Each of the 8 crystals of space group F-43m below appears with its elastic constant C44, shear modulus and mean nearest-neighbour distance, computed with PET-OMat-S in UPET.

```
crystal    C44 (GPa)  shear modulus (GPa)  mean nearest-neighbour distance (Å)
NbCo4W         127.9                  117                                2.489
LaLuCrGa6        3.1                   16                                2.630
LaNdCrGa6       17.4                   29                                2.668
TiPd5           61.7                   55                                2.724
Li2InPt         39.2                   20                                2.763
ZrHgIr4         81.3                   65                                2.778
CdAu5           23.6                   17                                2.914
ScAlCdAu        47.1                   19                                2.917
```

On the whole, the elastic constant C44 follows the shear modulus, with a higher shear modulus usually accompanied by a higher elastic constant C44. This does not hold for LaNdCrGa6 and ScAlCdAu. The shear modulus of LaNdCrGa6 is higher (29 GPa against 19 GPa), while its elastic constant C44 is lower (17.4 GPa against 47.1 GPa). Of all entries, NbCo4W has the highest elastic constant C44 (127.9 GPa) and LaLuCrGa6 the lowest (3.1 GPa).